**Young's modulus, formation energy and mean nearest-neighbour distance of crystals that contain phosphorus**

For 10 crystals that contain phosphorus, the table reports the Young's modulus, formation energy and mean nearest-neighbour distance, computed at the PET-MAD-S 1.6 level in UPET 0.3.1. The mean atomic mass is not a calculated result. It follows directly from the chemical formula.

```
crystal            Young's modulus (GPa)  formation energy (eV/atom)  mean atomic mass (u)  mean nearest-neighbour distance (Å)
In4Sb2PN (R3m)                      49.4                       0.012                  93.5                               2.5103
ZnCu3SiSn3P8 (C2)                   73.4                      -0.105                  55.5                               2.3132
Ga6Sb3AsP2 (Pm)                     90.7                      -0.304                  76.7                               2.4720
Al3Ga3As2P4 (Cm)                   112.3                      -0.591                  47.0                               2.3820
InBAsP (Pmm2)                      116.4                       0.023                  57.9                               2.2036
Al4GaP4N (Imm2)                    139.9                      -0.677                  31.6                               2.1899
GaB3P2N2 (Amm2)                    191.1                      -0.111                  24.0                               1.7830
Nb4AsP3 (C2)                       244.6                      -1.022                  67.4                               2.5458
Ta2Nb3P5 (P-6m2)                   276.6                      -1.078                  79.5                               2.5369
RuP2 (Pnnm)                        281.5                      -0.690                  54.3                               2.2741
```

The Young's modulus ranges from 49.4 GPa for In4Sb2PN to 281.5 GPa for RuP2. A higher formation energy goes, for most of the crystals, with a lower Young's modulus. One case that departs from this is InBAsP, whose formation energy of 0.023 eV/atom exceeds the -0.105 eV/atom of ZnCu3SiSn3P8, while its Young's modulus of 116.4 GPa is higher than the 73.4 GPa of ZnCu3SiSn3P8. Although their formation energy is almost equal, -0.677 eV/atom for Al4GaP4N and -0.690 eV/atom for RuP2, the Young's modulus differs markedly: 139.9 GPa against 281.5 GPa.